The effective electron mass and volume per atom of 8 crystals that contain germanium were calculated with PBE in Quantum ESPRESSO and are tabulated below. Unlike the other quantities, the mean atomic mass is taken from the formula rather than calculated.

```
crystal,mean atomic mass (u),electron mass (mₑ),volume per atom (Å³)
GeO2 (P4_12_12),35,0.474,15.781
GeSnO4 (Pmn2_1),43,0.170,11.138
ZrGe3O8 (P-4m2),36,0.375,11.803
Mg2SiGeN4 (Pc),26,0.298,11.451
Al4GeO8 (C2/m),24,0.408,10.258
In2SiGeO7 (Cm),40,0.290,12.841
GePb2O6 (C2),65,0.199,13.875
GeSn3O8 (Cmmm),46,0.166,11.847
```

Of the crystals listed, GeO2 has the largest effective electron mass (0.474 mₑ) and GeSn3O8 the smallest effective electron mass (0.166 mₑ). In most cases the mean atomic mass is lower where the effective electron mass is larger. Although the effective electron mass of GeO2 is larger than that of Mg2SiGeN4 (0.474 mₑ against 0.298 mₑ), its mean atomic mass is higher (35 u against 26 u).